Calculated with PET-OMAD-S in UPET: Poisson's ratio, density and lattice parameter a of 11 crystals with the rock-salt structure that contain selenium.

```
crystal  Poisson's ratio  density (g/cm³)   a (Å)
NiSe               0.375              7.8  4.8970
CuSe               0.400              7.4  5.0427
ZnSe               0.294              6.5  5.2711
ScSe               0.309              5.2  5.3960
MgSe               0.226              4.2  5.4465
YSe                0.358              6.1  5.6896
SnSe               0.325              6.2  5.9464
LaSe               0.397              6.6  6.0201
PbSe               0.303              8.4  6.1044
SrSe               0.229              4.6  6.1972
BaSe               0.276              5.1  6.5614
```

Density and Poisson's ratio tend to rise together. A higher density usually comes with a higher Poisson's ratio. Against the trend, PbSe has a higher density than YSe, 8.4 g/cm³ against 6.1 g/cm³, and a Poisson's ratio that is lower, 0.303 against 0.358. ScSe 0.309, YSe 0.358, LaSe 0.397. Down the group, the Poisson's ratio rises at each step.